### Table of calculated elastic constant C12, elastic constant C33, transverse speed of sound and shear modulus for crystals of space group I-42d

Calculations with MACE-MPA-0, carried out in MACE, provided the elastic constant C12, elastic constant C33, transverse speed of sound and shear modulus of the 14 crystals of space group I-42d given in the table.

```
crystal,C12 (GPa),C33 (GPa),transverse speed of sound (km/s),shear modulus (GPa)
CdSnSb2,35.8,47.68,1.452,12
LiGaSe2,18.6,50.66,2.089,18
CdGeAs2,51.1,59.04,1.905,19
MgGeAs2,52.9,59.55,2.236,20
LiGaS2,28.4,63.44,2.888,24
CdGeP2,62.9,70.00,2.293,23
CdZnS2,50.8,74.65,2.310,23
Al2TeC,56.9,94.13,3.133,42
Al2CS,82.1,160.63,4.593,57
MgTiN2,106.8,170.73,4.225,58
CdGeN2,119.9,171.28,3.106,63
MgGeN2,106.4,172.53,4.304,79
TiCdN2,113.8,172.83,2.915,47
B2SeC,132.2,343.55,5.226,125
```

- Of the crystals listed, B2SeC has the highest transverse speed of sound (5.226 km/s) and CdSnSb2 the lowest transverse speed of sound (1.452 km/s).
- Where the shear modulus is higher, the transverse speed of sound is mostly higher too.
- An exception to this trend is CdGeN2: its shear modulus is higher than that of Al2CS (63 GPa vs 57 GPa), yet its transverse speed of sound is lower (3.106 km/s vs 4.593 km/s).
- When the crystals are divided according to whether they contain carbon, the mean transverse speed of sound is 4.317 km/s for the 3 that do and 2.702 km/s for those that do not.